### Crystals of space group I-4m2 that contain selenium: lattice parameter a, formation energy and density

For 7 crystals of space group I-4m2 that contain selenium, I ran PET-OMat-S+D3(BJ) calculations in UPET 0.3.1 and collected the lattice parameter a, formation energy and density in the table below. The calculations do not produce the mean atomic mass. It is taken from the formula.

```
crystal,a (Å),formation energy (eV/atom),mean atomic mass (u),density (g/cm³)
Hg3Te2Se,4.5517,-0.10,155.99,7.79
Hg5TeSe4,4.4287,-0.14,144.64,7.84
Cd3TeSe2,4.4302,-0.48,103.80,5.63
Cd5TeSe4,4.3920,-0.51,100.55,5.60
MgCd2Se3,4.2908,-0.77,81.01,4.86
Zn5TeSe4,4.0705,-0.59,77.04,5.39
Zn4CdSe5,4.0537,-0.63,76.88,5.37
```

- The extremes of the lattice parameter a are Hg3Te2Se at 4.5517 Å and Zn4CdSe5 at 4.0537 Å.
- There is a tendency for the lattice parameter a to be larger where the mean atomic mass is higher.
- Hg5TeSe4 and Cd3TeSe2 go against this: the mean atomic mass of Hg5TeSe4 is higher (144.64 u against 103.80 u), yet its lattice parameter a is smaller (4.4287 Å against 4.4302 Å).
- For Zn5TeSe4 4.0705 Å, Cd5TeSe4 4.3920 Å, Hg5TeSe4 4.4287 Å, where only one element moves down the group, the lattice parameter a goes up each time.